### Crystals of space group I4/mmm: calculated Debye temperature and Poisson's ratio

Listed below are 10 crystals of space group I4/mmm together with their Debye temperature and Poisson's ratio. These values were obtained from calculations with PBEsol performed in Quantum ESPRESSO.

| crystal | elastic Debye temperature (K) | Poisson's ratio |
|---|---|---|
| Sc2AlN3 | 944.8 | 0.1950 |
| Na2MgF4 | 483.3 | 0.2672 |
| Rb2MgF4 | 313.2 | 0.2808 |
| Sc4AlN5 | 922.8 | 0.1915 |
| Mg2HgO3 | 387.4 | 0.3463 |
| K2MgF4 | 418.1 | 0.2701 |
| CaPd2Ge2 | 257.4 | 0.3658 |
| Sc3In2N5 | 661.9 | 0.2292 |
| Al2GaN3 | 980.6 | 0.1895 |
| SrAg2Si2 | 347.7 | 0.2571 |

The highest Poisson's ratio in the table was found for CaPd2Ge2 (0.3658), the lowest for Al2GaN3 (0.1895). On the whole, the Poisson's ratio decreased as the Debye temperature increased, so that crystals with a higher Debye temperature mostly had a lower Poisson's ratio. An exception to this tendency was K2MgF4: its Debye temperature was higher than that of SrAg2Si2 (418.1 K against 347.7 K), yet its Poisson's ratio was higher (0.2701 against 0.2571). For the series Na2MgF4 0.2672, K2MgF4 0.2701, Rb2MgF4 0.2808, which differed only in one element taken from successive periods of the same group, the Poisson's ratio increased each time.